# Table of band gaps for crystals that contain indium

For 13 crystals that contain indium, the table shows the band gaps. These were obtained from r2SCAN calculations in the unnamed plane-wave code. The crystal structures had been relaxed with PBE before these calculations. The mean atomic mass in the table was not calculated. It is taken from the formula.

```
crystal            mean atomic mass (u)  band gap (eV)
MgAlInO4 (R3m)                     32.9           3.06
ScAl2Ga2InN6 (Cm)                  36.4           2.28
Al3GaIn2N6 (P1)                    38.7           2.28
InPO3 (R32)                        38.8           1.23
Ga3InO6 (R3)                       42.0           2.51
ScAlIn2N4 (Cm)                     44.7           1.48
GaInO3 (R-3)                       46.5           2.09
AlIn2N3 (P3m1)                     49.8           0.49
In3Cu5O4 (P2)                      60.5           0.00
In2CN (R-3m)                       63.9           0.00
InCuO (P-42m)                      64.8           0.00
AlGa2In3As6 (Cm)                   80.0           0.26
AlGa2In3Sb6 (Cm)                  103.5           0.00
```

Crystals with a higher mean atomic mass mostly have a smaller band gap. There are exceptions. The tendency fails for AlGa2In3As6 and In3Cu5O4. Of the two, AlGa2In3As6 has the higher mean atomic mass, with 80.0 u against 60.5 u. But the band gap of AlGa2In3As6 is larger: 0.26 eV against 0.00 eV. The tendency also fails for GaInO3 and InPO3. Of the two, GaInO3 has the higher mean atomic mass, 46.5 u against 38.8 u. Even so, its band gap of 2.09 eV is larger than the value of 1.23 eV for InPO3.